Listed are 14 films that contain manganese with their surface energy and mean nearest-neighbour distance, as calculated with SevenNet-0 in SevenNet.

| crystal | crystal structure | film | surface energy (J/m²) | mean nearest-neighbour distance (Å) |
|---|---|---|---|---|
| MnFeB8(110) | P2/m | 7.5 Å | 1.706 | 1.759 |
| MnO2(100) | rutile | 11.1 Å | 0.951 | 1.890 |
| MnS2(001) | Pa-3 | 5.4 Å | 0.599 | 2.202 |
| MnSi(001) | P2_13 | 4.5 Å | 1.689 | 2.259 |
| MnNiAs(110) | half-Heusler | 6.0 Å | 1.226 | 2.388 |
| MnGaFeAs(001) | P2_1 | 9.4 Å | 0.918 | 2.404 |
| VMnAs(100) | P4/nmm | 3.6 Å | 1.386 | 2.454 |
| VMn2Al(110) | Heusler | 8.2 Å | 2.244 | 2.459 |
| MnFe2Ni9(0001) | P-3m1 | 6.1 Å | 1.743 | 2.472 |
| MnAlGe(100) | P4/nmm | 9.6 Å | 0.964 | 2.481 |
| MnCu5(001) | P2/m | 12.7 Å | 1.014 | 2.550 |
| MnSb(11-20) | NiAs type | 6.1 Å | 0.936 | 2.584 |
| MnGa(101) | P4/mmm | 8.7 Å | 1.242 | 2.602 |
| LaMnAs(100) | P4/nmm | 6.0 Å | 0.856 | 2.674 |

The mean nearest-neighbour distance varies without clear regard to the surface energy.